Crystals that contain germanium: volume per atom, longitudinal speed of sound and bulk modulus

Here are volume per atom, longitudinal speed of sound and bulk modulus of 12 crystals that contain germanium. Every number comes from a PBEsol calculation in the unnamed code.

```
crystal          structure  volume per atom (Å³)  longitudinal speed of sound (km/s)  bulk modulus (GPa)
Si3Ge3N8              R-3m                 9.115                                10.1                 273
Si2GeN4                 Pm                11.070                                 9.5                 221
Si11Ge                P3m1                20.245                                 8.1                  92
Fe8Si7Ge                R3                10.838                                 7.9                 233
Sc4Ga2Ge3O15            Cc                12.098                                 7.2                 151
Zr3Ge3N8              R-3m                11.800                                 7.1                 206
ZrTi3Ni4Ge4          P-43m                15.071                                 6.3                 158
GaRh3Ge2            P6/mmm                16.329                                 5.6                 173
PdRuGe        half-Heusler                15.612                                 5.2                 194
Pd4SiGe             P4/mmm                15.622                                 5.0                 169
Ge3TeSeS                Cm                22.492                                 4.0                  46
GeSn                  P2_1                24.963                                 3.6                  47
```

- The largest volume per atom in the table belongs to GeSn (24.963 Å³), the smallest to Si3Ge3N8 (9.115 Å³).
- In most cases, the crystal with the higher bulk modulus has the smaller volume per atom.
- Compare GaRh3Ge2 with Sc4Ga2Ge3O15: bulk modulus 173 GPa against 151 GPa, so GaRh3Ge2 has the higher bulk modulus. Its volume per atom, 16.329 Å³, is still larger than the 12.098 Å³ of Sc4Ga2Ge3O15.
- 3 of the crystals contain nitrogen. Their mean volume per atom is 10.662 Å³, compared with 17.030 Å³ for the rest.

These results don't establish that all the crystals can be made. A few exist only on paper.